## Table of Young's modulus, minimum optical phonon frequency and bulk modulus, crystals of space group Pmm2

The table below lists Young's modulus, minimum optical phonon frequency and bulk modulus for 9 crystals of space group Pmm2. All values were calculated with PET-OMat-S in UPET.

\begin{tabular}{lrrr}
\hline
crystal & Young's modulus (GPa) & min. optical phonon at Γ (cm⁻¹) & bulk modulus (GPa) \\
\hline
In4BiSbP2 & 51 & 32 & 42 \\
Mg2Cd2Te2SeS & 39 & 36 & 40 \\
GaInBiP & 42 & 45 & 44 \\
HfTiCuP3 & 75 & 64 & 120 \\
GaInAsP & 85 & 69 & 59 \\
TiNbAl2Cu4 & 140 & 104 & 126 \\
Co2NiCu & 199 & 118 & 189 \\
Fe3Ni5 & 207 & 123 & 172 \\
RuOsB4 & 429 & 130 & 286 \\
\hline
\end{tabular}

The trend is positive. Crystals whose bulk modulus is higher usually show a higher minimum optical phonon frequency. In4BiSbP2 and Mg2Cd2Te2SeS go against this. In4BiSbP2 has the higher bulk modulus (42 GPa against 40 GPa), yet its minimum optical phonon frequency is lower: 32 cm⁻¹ against 36 cm⁻¹.